Comparing density of states near the Fermi level and mean nearest-neighbour distance across crystals that contain germanium

We use CP2K with PBE to calculate the density of states near the Fermi level and mean nearest-neighbour distance of 14 crystals that contain germanium. The table shows the results. We obtain the mean atomic mass from the formula, not from the calculations.

```
crystal,DOS within 0.2 eV of the Fermi level (states/eV per atom),mean atomic mass (u),mean nearest-neighbour distance (Å)
TiSiGe (Fdd2),0.37,49.5,2.60
Si4Ge2PbC3 (I-4m2),0.11,50.1,2.10
LiGa2Ge (Heusler),0.59,54.8,2.89
YAl2Ge2 (P-3m1),0.30,57.6,2.65
MnCo2Ge (Heusler),0.34,61.4,2.48
Pd2Si3Ge (F222),0.42,61.6,2.47
NiPdSiGe (Pmm2),0.31,66.5,2.48
CoGe2 (CdI2 type),0.65,68.1,2.43
MoGe2 (I4/mmm),0.27,80.4,2.71
RuGe (NiAs type),0.65,86.8,2.52
PdRuGe (half-Heusler),0.81,93.4,2.52
GeSn (Fmmm),0.41,95.7,2.75
PdWGe (P-62m),0.71,121.0,2.50
Pt4SiGe (C2/m),0.26,146.8,2.48
```

At 2.89 Å, the mean nearest-neighbour distance of LiGa2Ge is the largest mean nearest-neighbour distance in the table. The smallest mean nearest-neighbour distance belongs to Si4Ge2PbC3, with 2.10 Å. For this set of crystals, knowing the mean nearest-neighbour distance tells us little about the density of states near the Fermi level. The mean nearest-neighbour distance is almost the same for NiPdSiGe (2.48 Å) and PdWGe (2.50 Å). Their densities of states near the Fermi level, 0.31 states/eV per atom and 0.71 states/eV per atom, are clearly different.